# Calculated Young's modulus, longitudinal speed of sound, Poisson's ratio and mean nearest-neighbour distance of crystals of space group Cm

Below are 19 crystals of space group Cm. Their Young's modulus, longitudinal speed of sound, Poisson's ratio and mean nearest-neighbour distance were computed at the MACE-MPA-0 level with MACE.

```
crystal         Young's modulus (GPa)  longitudinal speed of sound (km/s)  Poisson's ratio  mean nearest-neighbour distance (Å)
GeSn3Pb4                         21.3                               2.414           0.3832                               2.8096
GaIn2As2P                        68.2                               4.363           0.3114                               2.5147
MgZn2CuO4                        90.3                               5.846           0.3744                               1.9795
Mg3Zn3Al3GaO12                  137.0                               7.294           0.3530                               1.9431
Mg3Cd3Se4S2                      41.9                               4.062           0.3449                               2.5537
FePd3B4                         135.3                               5.521           0.3834                               1.9662
Sc2SiGeO7                       158.2                               7.852           0.3222                               1.7639
AlGa4As5                         87.0                               4.866           0.2882                               2.4794
Al2GaIn3Sb4As2                   59.0                               3.973           0.2965                               2.6274
GaIn5SbAs5                       57.5                               3.868           0.3079                               2.6394
AlB5As2P4                       163.6                               7.754           0.2963                               2.0165
YAs3O8                          161.9                               5.622           0.1186                               1.8963
Ge4Sn3C3                         87.7                               4.827           0.3520                               2.1872
Hf5Se3S                         107.0                               3.710           0.2857                               2.7172
Ga2In4As3P3                      71.2                               4.491           0.3074                               2.5267
Co7PtSiGe7                      182.1                               5.298           0.3018                               2.3417
Sn4TeSe2S5                       52.4                               3.577           0.2423                               2.6563
ZrTa3Nb2N3                      254.5                               5.847           0.3376                               2.1715
Y2ZrSiO7                        100.3                               6.080           0.3350                               1.8746
```

Next we compare the longitudinal speed of sound with the mean nearest-neighbour distance. Crystals with a higher longitudinal speed of sound mostly have a smaller mean nearest-neighbour distance. AlB5As2P4 and YAs3O8 run against this tendency. Although AlB5As2P4 has the higher longitudinal speed of sound (7.754 km/s, compared with 5.622 km/s for YAs3O8), its mean nearest-neighbour distance of 2.0165 Å is larger than the 1.8963 Å of YAs3O8.